**Maximum atomic spin moment, outward shift of the neighbours, maximum shift of a host atom and defect formation energy across a set of point defects in crystals that contain silicon**

For 9 point defects in crystals that contain silicon, we calculated the maximum atomic spin moment, outward shift of the neighbours, maximum shift of a host atom and defect formation energy with PBE in GPAW, and the results are listed in the table.

| crystal | crystal structure | defect | max. spin moment of an atom (μB) | mean outward shift of neighbours (Å) | max. shift of a host atom (Å) | defect formation energy (eV) |
|---|---|---|---|---|---|---|
| SiO2 | P4_12_12 | Si vacancy, cell of 23 atoms | 0.56 | −0.18 | 0.506 | 15.4 |
| Mg4SiGeO8 | P3m1 | Mg vacancy (site 2 of 2), cell of 27 atoms | 0.21 | 0.08 | 0.083 | 9.9 |
| SiC | wurtzite | C vacancy, cell of 35 atoms | 0.18 | −0.03 | 0.054 | 4.2 |
| SiC7 | P-42m | Si vacancy, −1% biaxial strain in the (001) plane, cell of 31 atoms | 0.17 | −0.05 | 0.064 | 7.3 |
| GeSiC2 | R3m | C vacancy (next to 3 Ge and 1 Si), cell of 27 atoms | 0.17 | −0.06 | 0.111 | 3.2 |
| HfSiC2 | R3m | Si vacancy, cell of 27 atoms | 0.13 | 0.45 | 0.545 | 6.4 |
| Si3N4 | I-43d | N vacancy, cell of 27 atoms | 0.10 | −0.06 | 0.079 | 3.4 |
| Si3Ge3N8 | R3 | N vacancy (next to 3 Si), cell of 27 atoms | 0.10 | 0.01 | 0.127 | 4.9 |
| SiGe | Pmc2_1 | Si vacancy (next to 2 Ge and 2 Si), cell of 23 atoms | 0.01 | −0.50 | 1.798 | 2.4 |

If we sort the table by maximum atomic spin moment, the Si vacancy in SiO2 comes out on top with 0.56 μB and the Si vacancy in SiGe at the bottom with 0.01 μB. A higher defect formation energy usually goes with a larger maximum atomic spin moment in this table. This is a tendency, and it has exceptions. A counterexample is the N vacancy in Si3Ge3N8, which has a higher defect formation energy than the C vacancy in GeSiC2 (4.9 eV against 3.2 eV) and still a maximum atomic spin moment that is smaller (0.10 μB against 0.17 μB). Another pair that goes against the trend is the Si vacancy in HfSiC2 and the C vacancy in SiC. The defect formation energy of the Si vacancy in HfSiC2 is higher, 6.4 eV versus 4.2 eV, but its maximum atomic spin moment of 0.13 μB is smaller than the 0.18 μB of the C vacancy in SiC. All defects here are neutral. Their energies refer to atoms exchanged with the pure elements.